The c-axis lattice thermal conductivity at 300 K and Young's modulus listed here for 7 crystals of space group P-4m2 are calculated values. We obtained them with PET-OMat-S in UPET.

<table>
<tr><th>crystal</th><th>c-axis lattice thermal conductivity at 300 K (W/(m K))</th><th>Young's modulus (GPa)</th></tr>
<tr><td>HgCdTe2</td><td>1.39</td><td>36</td></tr>
<tr><td>Mg2SeS</td><td>13.86</td><td>46</td></tr>
<tr><td>Al2SbP</td><td>27.75</td><td>89</td></tr>
<tr><td>YGaN2</td><td>13.73</td><td>95</td></tr>
<tr><td>Al2AsP</td><td>45.16</td><td>107</td></tr>
<tr><td>AlBAs2</td><td>68.92</td><td>148</td></tr>
<tr><td>Al2CO</td><td>34.05</td><td>250</td></tr>
</table>

The Young's modulus ranges from 36 GPa for HgCdTe2 to 250 GPa for Al2CO. As a rule, the c-axis lattice thermal conductivity at 300 K is higher where the Young's modulus is higher. This is a tendency, not a strict law. Compare YGaN2 with Mg2SeS. Although YGaN2 has the higher Young's modulus (95 GPa, against 46 GPa), its c-axis lattice thermal conductivity at 300 K of 13.73 W/(m K) is lower than the 13.86 W/(m K) of Mg2SeS. The mean Young's modulus is 148 GPa among the 4 crystals that contain aluminium and 59 GPa among the others.